### Comparing bulk modulus, Poisson's ratio and density across crystals of three elements

For 9 crystals of three elements, the bulk modulus, Poisson's ratio and density were calculated with PET-MAD-S 1.6. The calculations were done in UPET. The table shows the results.

```json
[
  {"crystal": "Pb6Te5Se", "structure": "P2/m", "bulk modulus (GPa)": 40, "Poisson's ratio": 0.2792, "density (g/cm³)": 7.93},
  {"crystal": "HfWO5", "structure": "Pmma", "bulk modulus (GPa)": 200, "Poisson's ratio": 0.3082, "density (g/cm³)": 8.36},
  {"crystal": "Ta2VB6", "structure": "R-3m", "bulk modulus (GPa)": 238, "Poisson's ratio": 0.1470, "density (g/cm³)": 10.13},
  {"crystal": "LuYCl6", "structure": "Fm-3m", "bulk modulus (GPa)": 38, "Poisson's ratio": 0.3026, "density (g/cm³)": 2.77},
  {"crystal": "ZrMo3N4", "structure": "P-6m2", "bulk modulus (GPa)": 289, "Poisson's ratio": 0.2625, "density (g/cm³)": 8.53},
  {"crystal": "IrMoO5", "structure": "Amm2", "bulk modulus (GPa)": 205, "Poisson's ratio": 0.3218, "density (g/cm³)": 6.76},
  {"crystal": "Nb12BiSb3", "structure": "Fm-3", "bulk modulus (GPa)": 150, "Poisson's ratio": 0.2682, "density (g/cm³)": 9.38},
  {"crystal": "Mg2PCl", "structure": "P3m1", "bulk modulus (GPa)": 54, "Poisson's ratio": 0.3260, "density (g/cm³)": 2.22},
  {"crystal": "CaCdF4", "structure": "Pmmn", "bulk modulus (GPa)": 97, "Poisson's ratio": 0.3477, "density (g/cm³)": 4.78}
]
```

The highest Poisson's ratio in the table belongs to CaCdF4 (0.3477). The lowest Poisson's ratio belongs to Ta2VB6 (0.1470). Most crystals with a higher density show a lower Poisson's ratio. This does not have to hold for every pair. One exception can be seen when IrMoO5 is compared with LuYCl6. IrMoO5 has the higher density, 6.76 g/cm³ against 2.77 g/cm³. But its Poisson's ratio is higher, 0.3218 against 0.3026.